## Crystals that contain silicon compared by Fermi velocity, elastic constant C11 and longitudinal speed of sound

Calculations with PBEsol in Quantum ESPRESSO give the Fermi velocity, elastic constant C11 and longitudinal speed of sound of 8 crystals that contain silicon, collected in the table below.

| crystal | structure | mean Fermi velocity (×10⁵ m/s) | C11 (GPa) | longitudinal speed of sound (km/s) |
|---|---|---|---|---|
| SrSi2 | R-3m | 4.442 | 119.6 | 6.0 |
| CaSi2 | R-3m | 4.097 | 134.5 | 7.3 |
| CaSi2 | CdI2 type | 6.585 | 141.5 | 6.5 |
| LiPd2Si | Heusler | 7.660 | 185.4 | 5.2 |
| Ni2Si | I4/mmm | 6.432 | 232.8 | 6.2 |
| MnSi | CsCl type | 4.061 | 377.2 | 7.9 |
| PtIrSi | half-Heusler | 10.760 | 487.3 | 5.0 |
| TaSiC2 | R-3m | 6.725 | 601.2 | 7.3 |

MnSi tops the list for longitudinal speed of sound with 7.9 km/s, while PtIrSi comes last with 5.0 km/s. As a rule, the Fermi velocity falls as the longitudinal speed of sound rises in this table. The tendency has exceptions, among them TaSiC2 and SrSi2. Although the longitudinal speed of sound of TaSiC2 is higher, at 7.3 km/s against 6.0 km/s, its Fermi velocity is higher: 6.725 ×10⁵ m/s against 4.442 ×10⁵ m/s.